This section reports calculated mean nearest-neighbour distance, formation energy, minimum optical phonon frequency and maximum zone-centre phonon frequency without LO shift for 9 crystals of space group Pmmm. All values come from PET-MAD-S 1.6 calculations carried out in UPET.

| crystal | mean nearest-neighbour distance (Å) | formation energy (eV/atom) | min. optical phonon at Γ (cm⁻¹) | max. phonon at Γ, no LO shift (cm⁻¹) |
|---|---|---|---|---|
| Nb8C3N5 | 2.1921 | -0.9955 | -82.7 | 641.57 |
| ZrNb3C4 | 2.2501 | -0.7830 | 109.6 | 657.59 |
| Zr2Pb2N3F3 | 2.2650 | -1.7415 | -188.3 | 795.28 |
| Hf2NbVSi4 | 2.5775 | -0.3097 | -134.2 | 376.73 |
| Na6CS | 2.5781 | 0.0400 | -72.3 | 343.66 |
| ZrTi3Si2Ge2 | 2.6372 | -0.4961 | -52.6 | 344.03 |
| ZrHf3Si4 | 2.6917 | -0.4710 | -64.7 | 341.40 |
| AlInBi2 | 3.0442 | 0.1590 | -26.8 | 151.11 |
| KPbIBrCl | 3.1576 | -1.4438 | -66.0 | 145.45 |

Crystals with a larger mean nearest-neighbour distance tend, on the whole, to have a lower maximum zone-centre phonon frequency without LO shift. An exception is Zr2Pb2N3F3 compared with Nb8C3N5: although the mean nearest-neighbour distance of Zr2Pb2N3F3 is larger (2.2650 Å against 2.1921 Å), its maximum zone-centre phonon frequency without LO shift is higher (795.28 cm⁻¹ against 641.57 cm⁻¹). At 795.28 cm⁻¹, the maximum zone-centre phonon frequency without LO shift of Zr2Pb2N3F3 exceeds that of every other entry, and at 145.45 cm⁻¹, the maximum zone-centre phonon frequency without LO shift of KPbIBrCl is below all the rest. Among the crystals that contain niobium, 3 in all, the mean maximum zone-centre phonon frequency without LO shift comes to 558.63 cm⁻¹, whereas the other entries give a mean of 353.49 cm⁻¹. Negative frequencies in the table denote imaginary modes. Where one appears, the structure is not stable in the form given.